This memo collects calculated effective electron mass, minimum direct gap, minimum optical phonon frequency and density for 6 crystals of space group R3m. The calculations were run with PBEsol in VASP 6.6.1.

| crystal | electron mass (mₑ) | minimum direct gap (eV) | min. optical phonon at Γ (cm⁻¹) | density (g/cm³) |
|---|---|---|---|---|
| Zn4HgTe5 | 0.050 | 0.42 | 21 | 6.25 |
| ZnCd4Te5 | 0.060 | 0.63 | 21 | 5.81 |
| NaBiSeS | 0.191 | 1.42 | 83 | 5.72 |
| SiSnC2 | 0.313 | 2.11 | 167 | 5.43 |
| Al4InAs3P2 | 0.332 | 1.13 | 41 | 3.70 |
| KCNO | 0.669 | 4.68 | 116 | 1.71 |

The density ranges from 1.71 g/cm³ for KCNO to 6.25 g/cm³ for Zn4HgTe5. The density and the effective electron mass put the crystals in exactly opposite order.